### Crystals that contain silicon: mean nearest-neighbour distance and density

Calculations with PET-OMAD-S, carried out in UPET, provide the mean nearest-neighbour distance and density of the 12 crystals that contain silicon listed in the table below. Unlike the other columns, the mean atomic mass is not calculated but is determined by the formula alone.

```
crystal              mean nearest-neighbour distance (Å)  density (g/cm³)  mean atomic mass (u)
HfSi3O8 (C2/m)                                     1.809            6.077                  32.6
Si2Ge3C3 (Amm2)                                    1.876            4.560                  38.8
Si5Ge3C4 (Pm)                                      1.928            4.194                  33.9
Si5Ge6Pb (C2)                                      2.418            4.800                  65.3
Re2SiGe (P2_1)                                     2.427           14.023                 118.3
Sc3Co2Si3 (Cmcm)                                   2.445            4.618                  42.1
TiSi (Cmcm)                                        2.457            4.341                  38.0
ZrPt2Si2 (I4/mmm)                                  2.471           11.362                 107.5
Si3Ge6SnPb2 (Cm)                                   2.492            5.722                  87.8
ZrTiV2Si8 (C222)                                   2.511            4.682                  38.8
Ti3Pt3SiGe2 (I-4m2)                                2.542            9.768                 100.2
Zr2TiNbSi4 (Pmmm)                                  2.625            5.594                  54.4
```

Crystals with a higher density tend to have a higher mean atomic mass as well, although the relation is not strict. Compared with Sc3Co2Si3, HfSi3O8 has the higher density (6.077 g/cm³ against 4.618 g/cm³) and nevertheless the lower mean atomic mass (32.6 u against 42.1 u), contrary to the tendency. It may appear surprising that Sc3Co2Si3 is less dense than HfSi3O8, given that its atoms are heavier. The explanation is that they take up more room (15.15 Å³ per atom against 8.90 Å³). As density is mean atomic mass over volume per atom, this is sufficient to account for the difference. Among these crystals, the density is highest for Re2SiGe (14.023 g/cm³) and lowest for Si5Ge3C4 (4.194 g/cm³).